**Point defects in crystals that contain sulfur and their calculated defect formation energy and density of states near the Fermi level**

For 13 point defects in crystals that contain sulfur, the defect formation energy and density of states near the Fermi level given below were obtained from PBE+D3(BJ) calculations performed in VASP 6.6.1.

\begin{tabular}{lrrrr}
\hline
crystal & crystal structure & defect & defect formation energy (eV) & DOS within 0.4 eV of the Fermi level (states/eV per atom) \\
\hline
TaWS4 & Cm & Ta interstitial, cell of 37 atoms & -1.770 & 0.130 \\
HfTeS & P3m1 & S-on-Te antisite, cell of 27 atoms & -1.274 & 0.188 \\
Sn2TeSeS2 & P3m1 & Sn vacancy (site 4 of 4), cell of 35 atoms & 1.116 & 0.199 \\
HfPtSe3S & P3m1 & Hf interstitial, cell of 25 atoms & -1.088 & 0.284 \\
TaSnS4 & P2/m & Sn interstitial, cell of 25 atoms & 0.325 & 0.324 \\
PtSnSe3S & P3m1 & Sn-on-Se antisite (site 3 of 3), cell of 24 atoms & 0.370 & 0.338 \\
TaMo3S8 & Pmm2 & S-on-Mo antisite (site 2 of 3), cell of 24 atoms & 5.628 & 0.368 \\
W3MoTe4S4 & Pm & S vacancy (site 4 of 4), cell of 23 atoms & 2.825 & 0.376 \\
NbWSe2S2 & P-6m2 & S-on-Se antisite, cell of 24 atoms & -0.608 & 0.386 \\
NbWMo2S8 & P3m1 & Mo vacancy (site 1 of 2), cell of 35 atoms & 6.914 & 0.409 \\
TiMoSe2S2 & P-6m2 & Mo-on-Ti antisite, cell of 24 atoms & 1.504 & 0.433 \\
Zr2TeSeS2 & P3m1 & Te vacancy, cell of 23 atoms & 1.555 & 0.463 \\
NbW3S8 & Pmm2 & W vacancy (site 3 of 3), cell of 23 atoms & 6.425 & 0.556 \\
\hline
\end{tabular}

- Among the entries, the highest defect formation energy belongs to the Mo vacancy in NbWMo2S8, at 6.914 eV, and the lowest to the Ta interstitial in TaWS4, at −1.770 eV.
- In most cases, the density of states near the Fermi level is higher where the defect formation energy is higher.
- The tendency does not hold for the Sn vacancy in Sn2TeSeS2 relative to the S-on-Se antisite in NbWSe2S2: with 1.116 eV against −0.608 eV, the Sn vacancy in Sn2TeSeS2 has the higher defect formation energy, but its density of states near the Fermi level of 0.199 states/eV per atom is lower than that of the S-on-Se antisite in NbWSe2S2, 0.386 states/eV per atom.
- Averaged over the 4 crystals that contain molybdenum, the defect formation energy is 4.218 eV. For the remaining crystals, the mean is 0.561 eV.

The defects considered carry no charge, and the energies refer to exchange of atoms with the pure elements.